# Computed effective hole mass and Young's modulus for a set of crystals of four elements

For each of 8 crystals of four elements, the effective hole mass and Young's modulus were calculated using PBE as implemented in VASP 6.6.1, and the results are collected in the following table.

```
crystal      structure  hole mass (mₑ)  Young's modulus (GPa)
Sr2TiPbO6         P4mm             1.5                    107
Sr6BiAsN2        Fm-3m             0.1                     89
MgZnCd2Te4         I-4             0.2                     39
HfTiPb2O6         P4mm             0.6                    116
ScInGe2O7           C2             1.6                    134
K2Pb2SbP          P3m1             0.2                     28
Zn2Cd2Te3Se       Pmm2             0.1                     46
Al3Ga2InP6        P31m             0.3                    111
```

On the whole, the Young's modulus tends to be higher where the effective hole mass is larger. MgZnCd2Te4 and Sr6BiAsN2 depart from this trend: MgZnCd2Te4 has the larger effective hole mass (0.2 mₑ against 0.1 mₑ), yet its Young's modulus is lower (39 GPa against 89 GPa). Taking the 3 entries that contain oxygen separately, we obtain a mean effective hole mass of 1.2 mₑ, against 0.2 mₑ for the rest of the table.